For 16 crystals that contain palladium, the table lists maximum atomic spin moments as calculated at the WC level in FLEUR. I took the structures from an earlier relaxation at the PBEsol level. Note on the table: the mean atomic mass is taken from the formula and is not a calculated quantity.

\begin{tabular}{lrr}
\hline
crystal & max. spin moment of an atom (μB) & mean atomic mass (u) \\
\hline
Co4PdPt2Ru (P2/m) & 1.878 & 104 \\
MnFePdPt (Cmmm) & 3.482 & 103 \\
Fe3Ni5PdPt3 (Pmmm) & 3.037 & 96 \\
Fe4Ni2PdPt (P4/mmm) & 2.761 & 80 \\
Fe2PdRu (P4/mmm) & 2.776 & 80 \\
Mn2NiPd3Ge3 (Amm2) & 3.443 & 78 \\
MnPdGe (P-62m) & 3.422 & 78 \\
Co2Pd (Immm) & 1.784 & 75 \\
MnFe2Ni5Pd4 (Pmm2) & 3.658 & 74 \\
ZnFe2Pd (P4/mmm) & 2.633 & 71 \\
Mn2ZnPd (P4/mmm) & 3.481 & 70 \\
FeCo2Pd (C2/m) & 2.758 & 70 \\
FeNi2Pd (R3m) & 2.715 & 70 \\
Fe2CoPd (P3m1) & 2.715 & 69 \\
Fe2NiPd (P4/mmm) & 2.773 & 69 \\
MnFeCoPd (P4mm) & 3.425 & 69 \\
\hline
\end{tabular}

Of all entries, MnFe2Ni5Pd4 shows the largest maximum atomic spin moment (3.658 μB) and Co2Pd the smallest (1.784 μB). In this set, knowing the maximum atomic spin moment of a crystal tells little about its mean atomic mass.

Averaged over the 6 crystals that contain manganese, the maximum atomic spin moment is 3.485 μB. For the rest it is 2.583 μB. MnFePdPt and MnPdGe have nearly the same maximum atomic spin moment (3.482 μB and 3.422 μB) but clearly different mean atomic mass (103 u and 78 u).